Below are 12 crystals of space group Pm-3m with their mean nearest-neighbour distance and bulk modulus, as calculated in Quantum ESPRESSO 7.5 with PBE.

```
crystal  mean nearest-neighbour distance (Å)  bulk modulus (GPa)
Ta3NbC4                                2.239              319.97
Na4H3Cl                                2.612               22.87
HfNb3C4                                2.260              286.44
YIn3N4                                 2.386              153.19
La3AlB                                 2.867               45.69
Ru3GaC                                 2.175              247.56
Zr3NbN4                                2.275              261.71
TaNb3C4                                2.241              307.73
Bi                                     3.274               46.77
Y3PbC                                  2.661               78.12
ZrRu3C                                 2.213              261.28
Ba3MgS4                                3.126               44.57
```

Ta3NbC4 comes out with the highest bulk modulus, at 319.97 GPa, while Na4H3Cl has the lowest bulk modulus, at 22.87 GPa. On the whole, the mean nearest-neighbour distance and the bulk modulus move in opposite directions: a larger mean nearest-neighbour distance tends to come with a lower bulk modulus. HfNb3C4 and Ru3GaC do not follow this. The mean nearest-neighbour distance of HfNb3C4 is larger (2.260 Å versus 2.175 Å), but its bulk modulus of 286.44 GPa is higher than the 247.56 GPa of Ru3GaC.